For each of 11 point defects in crystals that contain germanium, the table gives the distance to the site's neighbours and maximum gap near the Fermi level, computed with r2SCAN using the unnamed code.

```
crystal,crystal structure,defect,mean distance to neighbours (Å),max. gap near the Fermi level (eV)
BeCdGe2As4,I-4,"Al-doped, cell of 40 atoms",2.47,0.64
Sc2Ge2O7,C2/m,"Si-doped, cell of 33 atoms",1.64,5.06
HfGeO4,I4_1/a,"Sc-doped, cell of 24 atoms",2.22,4.87
Ag2HgGeTe3S,Cm,"Br-doped, cell of 32 atoms",2.77,0.25
InGeTe3,–,"4.17% P, sheet",2.29,1.24
Al2SiGeO7,Cm,14.3% F,1.60,3.11
Ca3GeS,Pnma,25% N,2.46,0.97
MgCu2GeTe4,I-42m,"Hg-doped, cell of 40 atoms",2.83,0.26
ZnGeAs2,I-42d,"Ga-doped, cell of 40 atoms",2.44,0.65
Ge,diamond,3.12% P,2.43,0.20
GeO2,rutile,"Li-doped, cell of 24 atoms",1.97,2.35
```

- No crystal in the table has a distance to the site's neighbours above that of Hg-doped MgCu2GeTe4, which comes to 2.83 Å, and none falls below that of Al2SiGeO7 with 14.3% F, at 1.60 Å.
- As a loose trend, the maximum gap near the Fermi level is smaller in those crystals whose distance to the site's neighbours is larger.
- The trend is not without exceptions. The distance to the site's neighbours of Al-doped BeCdGe2As4 is larger than that of Ge with 3.12% P, 2.47 Å compared with 2.43 Å, but the maximum gap near the Fermi level of Al-doped BeCdGe2As4 is larger: 0.64 eV against 0.20 eV.
- A mean distance to the site's neighbours of 1.86 Å for the 4 crystals that contain oxygen compares with 2.53 Å for all the others.